**Data for crystals of four elements: mean nearest-neighbour distance and net spin moment per atom**

Below are 6 crystals of four elements with their mean nearest-neighbour distance and net spin moment per atom. All values are calculated, with PBE in Quantum ESPRESSO.

| crystal | structure | mean nearest-neighbour distance (Å) | net moment per atom (μB) |
|---|---|---|---|
| LiMnAsO4 | I-4 | 1.8261 | 0.714 |
| K2FeCuBr6 | P4/mmm | 2.7757 | 0.432 |
| Mn6SiGeC2 | P4/mmm | 2.0366 | 0.584 |
| MnCoNi3Pt3 | P4mm | 2.5800 | 1.064 |
| Sc2MnSiN4 | P-6m2 | 1.9852 | 0.545 |
| TaNb2VO8 | P2/m | 1.9742 | 0.226 |

Of the crystals listed, K2FeCuBr6 has the largest mean nearest-neighbour distance (2.7757 Å) and LiMnAsO4 the smallest mean nearest-neighbour distance (1.8261 Å). In these data the mean nearest-neighbour distance shows no clear dependence on the net spin moment per atom.